# Computed values for crystals of space group P-6m2: maximum zone-centre phonon frequency without LO shift, elastic constant C12 and volume per atom

For 13 crystals of space group P-6m2, the maximum zone-centre phonon frequency without LO shift, elastic constant C12 and volume per atom were calculated with MACE-MPA-0 using MACE 0.3.16, and the results are collected in the following table.

```
crystal,"max. phonon at Γ, no LO shift (cm⁻¹)",C12 (GPa),volume per atom (Å³)
Li7Mg,321.30,18.0,20.1
BaLaZn2Ge2,183.77,20.9,25.7
Na6CS,301.95,28.6,22.0
Sc2TlP3,297.33,43.1,21.0
KZn4SbO3,538.70,58.4,18.5
Gd2Se2S,344.47,67.0,30.8
AlGaIn2Se6,310.83,68.4,25.2
Ag2SnPbO4,546.03,82.9,17.5
Y2AlCoO6,779.39,115.0,12.4
VPd4Ge,192.67,163.4,15.1
Al3Cu3Ir2,380.02,165.3,14.8
Al3WN4,713.19,165.6,9.1
PdIrRu2Si2,353.72,401.3,13.6
```

A higher elastic constant C12 usually goes together with a smaller volume per atom in this table. The comparison of Gd2Se2S with Li7Mg runs against this pattern. Although Gd2Se2S has a higher elastic constant C12 (67.0 GPa versus 18.0 GPa), its volume per atom of 30.8 Å³ is larger than that of Li7Mg (20.1 Å³). The values of elastic constant C12 span the interval between Li7Mg, at 18.0 GPa, and PdIrRu2Si2, at 401.3 GPa.